Data: band gap, effective hole mass and mean nearest-neighbour distance of 9 crystals that contain aluminium, each value calculated in GPAW with PBE.

```
crystal          band gap (eV)  hole mass (mₑ)  mean nearest-neighbour distance (Å)
Al3SbAs2 (Pm)              0.9           0.215                                 2.51
Al4As3P (Amm2)             1.3           0.252                                 2.44
AlGaBP3 (P3m1)             1.0           0.268                                 2.19
Al5AsP4 (I-4)              1.6           0.326                                 2.40
AlInS3 (R3c)               1.4           0.688                                 2.44
ZnAl2P2I2 (P1)             0.9           0.711                                 2.43
ZrAl2PbO6 (R32)            2.2           1.363                                 1.99
CsAlH4 (I-4m2)             4.5           1.429                                 1.88
Al3InO6 (R3)               3.5           2.172                                 1.92
```

The band gap tends to fall as the mean nearest-neighbour distance rises. Compare AlInS3 with AlGaBP3: the mean nearest-neighbour distance is 2.44 Å and 2.19 Å, so AlInS3 has the larger mean nearest-neighbour distance. The band gap of AlInS3 (1.4 eV) is nevertheless larger than that of AlGaBP3 (1.0 eV). Mean band gap: 1.2 eV for the 4 crystals that contain phosphorus, 2.5 eV for the rest.